### Crystals of space group R-3m: calculated mean nearest-neighbour distance and density

Listed below are 10 crystals of space group R-3m together with their mean nearest-neighbour distance and density, as calculated with vdW-DF-C09 in SIESTA. Unlike the other columns, the mean atomic mass is not calculated but read off from the formula.

\begin{tabular}{lrrr}
\hline
crystal & mean atomic mass (u) & mean nearest-neighbour distance (Å) & density (g/cm³) \\
\hline
Sb & 122 & 2.96 & 6.55 \\
Bi2S3 & 103 & 2.81 & 6.68 \\
LiLa2Ag3 & 101 & 2.94 & 7.62 \\
Sb10S3 & 101 & 2.88 & 6.01 \\
TaAgP2 & 88 & 2.60 & 8.65 \\
SrHgO2 & 80 & 2.10 & 6.83 \\
NbAgP2 & 66 & 2.60 & 6.50 \\
BaSrCl2F2 & 56 & 2.75 & 3.87 \\
VAgP2 & 55 & 2.51 & 6.07 \\
KGaO2 & 35 & 2.20 & 4.80 \\
\hline
\end{tabular}

Crystals with a higher mean atomic mass mostly show a larger mean nearest-neighbour distance too, even if a few do not follow this pattern. The tendency breaks down for SrHgO2 and BaSrCl2F2: SrHgO2 has the higher mean atomic mass of the two (80 u against 56 u), yet its mean nearest-neighbour distance (2.10 Å) is smaller than that of BaSrCl2F2 (2.75 Å).